### Crystals with the Heusler structure that contain nickel: lattice parameter a, elastic constant C44 and Poisson's ratio

LDA calculations in VASP 6.6.1 give the lattice parameter a, elastic constant C44 and Poisson's ratio of the 6 crystals with the Heusler structure that contain nickel listed here.

```
crystal  a (Å)  C44 (GPa)  Poisson's ratio
Ni2AuSn   6.06       76.7            0.419
Ni2AgSn   6.03       86.5            0.401
ZnNi2Ge   5.68       89.3            0.395
TiZnNi2   5.73      106.3            0.367
TiAlNi2   5.77      107.5            0.332
AlNi2W    5.80      117.3            0.395
```

Ni2AuSn has the highest Poisson's ratio, 0.419, and TiAlNi2 the lowest, 0.332. In most cases, the crystals with the higher elastic constant C44 have the lower Poisson's ratio. Exceptions exist. For AlNi2W, the elastic constant C44 is 117.3 GPa and the Poisson's ratio 0.395, for TiZnNi2 they are 106.3 GPa and 0.367, so the elastic constant C44 of AlNi2W is higher while its Poisson's ratio is higher.